# Silver-doped crystals compared by distance to the site's neighbours and change in volume per atom

Here we have 10 silver-doped crystals, and for each one the distance to the site's neighbours and change in volume per atom were calculated with SevenNet-0, using SevenNet.

| crystal | crystal structure | defect | mean distance to neighbours (Å) | change in volume (%) |
|---|---|---|---|---|
| Mg2InSbN4 | Pmn2_1 | Ag-doped, cell of 64 atoms | 2.280 | 0.652 |
| GeFe2O4 | spinel | Ag-doped, cell of 28 atoms | 2.215 | 3.335 |
| Nb3Au2 | I4/mmm | Ag-doped, cell of 25 atoms | 3.058 | -0.143 |
| LiMg7 | P-6m2 | Ag-doped, cell of 24 atoms | 3.080 | -2.467 |
| TiAlCu2 | Heusler | Ag-doped, cell of 32 atoms | 2.701 | 1.464 |
| La2Al7Cu | P4mm | Ag-doped, cell of 40 atoms | 2.593 | 0.888 |
| ZnO | P4_2/mnm | Ag-doped, cell of 32 atoms | 2.253 | 1.873 |
| MnPt5P | P4/mmm | Ag-doped, cell of 28 atoms | 2.638 | 0.666 |
| HfRu | Cmmm | Ag-doped, −2% biaxial strain in the (110) plane, cell of 32 atoms | 3.023 | 1.006 |
| In | bcc | Ag-doped, cell of 32 atoms | 3.045 | -1.256 |

If you sort by change in volume per atom, the distances to the site's neighbours tend to drop as you go, so a larger change in volume per atom mostly goes with a smaller distance to the site's neighbours. An exception is Ag-doped TiAlCu2: its change in volume per atom is larger than that of Ag-doped Mg2InSbN4 (1.464 % against 0.652 %), yet its distance to the site's neighbours is larger (2.701 Å against 2.280 Å). Ag-doped GeFe2O4 comes out with the largest change in volume per atom in the table, 3.335 %, while Ag-doped LiMg7 has the smallest, -2.467 %.